## Calculated band gaps for crystals that contain fluorine

We used Elk with PBEsol to calculate the band gaps of 9 crystals that contain fluorine, and the table summarizes what came out. The crystal structures had been relaxed beforehand with PBE. The column of mean atomic masses is derived from the formulas, not from the calculations.

```
crystal,structure,mean atomic mass (u),band gap (eV)
ScH2F,P4/mmm,16.5,2.041
AlF3,ReO3 type,21.0,7.207
GaH2F,P4/mmm,22.7,0.000
SrMgF4,P4/mmm,31.3,5.526
InH2F,P4/mmm,34.0,0.000
InF3,ReO3 type,43.0,3.516
LaOF,half-Heusler,58.0,4.768
LaOF,R-3m,58.0,4.171
AgF,rock salt,63.4,0.000
```

The mean band gap is 0.680 eV among the 3 crystals that contain hydrogen and 4.198 eV among those that do not. No consistent trend links the mean atomic mass to the band gap in these data. Calculated band gaps at the PBEsol level tend to be smaller than measured ones.